# Ionisation energy, electron affinity and band gap of films with (010) faces

All values of ionisation energy, electron affinity and band gap in this table come from RPBE calculations performed with GPAW 26.7.0 on 10 films with (010) faces. For every crystal, the structure entering these calculations had first been relaxed with PBE.

| crystal | crystal structure | film | ionisation energy (eV) | electron affinity (eV) | band gap (eV) |
|---|---|---|---|---|---|
| Al5GaAs4P2(010) | Cm | 6.0 Å | 5.1 | 4.757 | 0.37 |
| Ge2Sn2Te3Se(010) | Cm | 8.6 Å | 4.4 | 3.664 | 0.74 |
| Ge3TeSeS(010) | Cm | 6.0 Å | 5.0 | 4.114 | 0.86 |
| Ga3AsP2(010) | Imm2 | 11.8 Å | 5.1 | 3.978 | 1.10 |
| SnSiO4(010) | Cmmm | 13.0 Å | 7.1 | 5.669 | 1.46 |
| Al2Ga2AsP3(010) | Cm | 9.8 Å | 5.5 | 3.835 | 1.63 |
| SiO2(010) | Cc | 13.2 Å | 6.1 | 4.326 | 1.74 |
| HfO2(010) | P2_1/c | 5.2 Å | 3.8 | 1.939 | 1.82 |
| ZnSiN2(010) | Pna2_1 | 9.5 Å | 5.9 | 3.475 | 2.47 |
| ZrHfO4(010) | Pmmn | 5.4 Å | 4.7 | 2.119 | 2.61 |

Of all entries, HfO2(010) has the smallest electron affinity at 1.939 eV, whereas SnSiO4(010) reaches 5.669 eV, the largest electron affinity listed. There is a general tendency for the ionisation energy to be higher where the electron affinity is larger.

This does not hold for Ge3TeSeS(010) compared with ZnSiN2(010). With a larger electron affinity, 4.114 eV versus 3.475 eV, Ge3TeSeS(010) nonetheless has a lower ionisation energy, 5.0 eV versus 5.9 eV. A mean electron affinity of 4.490 eV is found for the 3 entries that contain silicon, while the remaining entries give 3.487 eV.